## Computed values of lattice parameter c and density for crystals with the rutile structure

I used UPET with PET-OMat-S to calculate the lattice parameter c and density of 7 crystals with the rutile structure. The table collects the results.

```
crystal  c (Å)  density (g/cm³)
Ru2N      2.90             10.2
HfO2      3.22              9.2
ZrO2      3.27              5.2
SnS2      3.80              4.2
TiO2      2.97              4.1
CdCl2     3.96              3.8
CaC2      5.37              2.0
```

Of the crystals listed, Ru2N has the highest density (10.2 g/cm³) and CaC2 the lowest density (2.0 g/cm³). Crystals with a larger lattice parameter c mostly have a lower density. I note ZrO2 and TiO2 as one departure from the rule. The lattice parameter c of ZrO2 (3.27 Å) is larger than that of TiO2 (2.97 Å), and still its density, 5.2 g/cm³, is higher than 4.1 g/cm³. One element changes down its group in TiO2 4.1 g/cm³, ZrO2 5.2 g/cm³, HfO2 9.2 g/cm³, and each time the density goes up.